Results for crystals of four elements: volume per atom, shear modulus and elastic constant C11

For 18 crystals of four elements, the volume per atom, shear modulus and elastic constant C11 were calculated with PET-OMAD-S using UPET. The results are collected in the following table.

```
crystal,volume per atom (Å³),shear modulus (GPa),C11 (GPa)
CsSr2AsI2 (P-6m2),39.25,11,32.6
CdCu3Se2S2 (P3m1),19.82,11,81.2
TlCd2AgSe4 (I-42m),28.26,16,61.3
ZnCd2TeSe2 (P3m1),28.07,17,78.1
Cs2NaYF6 (Fm-3m),18.29,19,60.8
Cu2HgSiTe4 (I-42m),27.51,19,70.6
TaGaGeC (R3m),16.80,20,140.2
Zn2Sn2TeSe3 (P4/mmm),23.45,26,122.0
Al2InAsP2 (I-4m2),22.80,34,127.1
Al2GaInP4 (R3m),21.55,38,134.0
Ti2Ta2NbSi5 (R3m),16.31,46,205.9
MgIn2GeN4 (I-4),13.52,65,190.6
Ti4HgPbC2 (P-6m2),14.78,74,256.7
ScAl2Ga3N6 (P-4m2),11.52,79,331.3
Al2GaInN4 (P-42m),11.85,87,252.1
K2TaNbO6 (Fm-3m),12.67,115,408.7
TiMoCN (P4/mmm),9.81,137,400.0
HfW2Mo3N6 (P-3m1),10.13,198,521.1
```

The elastic constant C11 and the shear modulus show a broad tendency to go together. Crystals with a higher elastic constant C11 mostly also have a higher shear modulus. Against this tendency, CdCu3Se2S2 has a higher elastic constant C11 than Cs2NaYF6 (81.2 GPa and 60.8 GPa) but a lower shear modulus (11 GPa and 19 GPa). Separating out the 5 crystals that contain nitrogen gives a mean elastic constant C11 of 339.0 GPa for this subset and 136.9 GPa for the others. The highest elastic constant C11 in the table belongs to HfW2Mo3N6 (521.1 GPa), whereas the lowest elastic constant C11 is found for CsSr2AsI2 (32.6 GPa).